Young's modulus and mean nearest-neighbour distance in crystals with the spinel structure, computed values

Using VASP with r2SCAN, Young's modulus and mean nearest-neighbour distance were calculated for 8 crystals with the spinel structure. The table gives the results.

```
crystal   Young's modulus (GPa)  mean nearest-neighbour distance (Å)
HgAl2Se4                   73.4                                 2.58
Cr2CdSe4                   74.2                                 2.56
Al2CdSe4                   76.8                                 2.58
Cd2SnO4                   112.7                                 2.08
Mg2SnO4                   192.1                                 2.00
MgGa2O4                   225.2                                 1.98
Zr2SiN4                   358.1                                 1.94
Hf2SiN4                   401.9                                 1.93
```

A larger mean nearest-neighbour distance tends to come with a lower Young's modulus in this set. Not every pair fits. Al2CdSe4 has 2.58 Å for the mean nearest-neighbour distance and Cr2CdSe4 has 2.56 Å, but the Young's modulus of Al2CdSe4 (76.8 GPa) is higher than that of Cr2CdSe4 (74.2 GPa).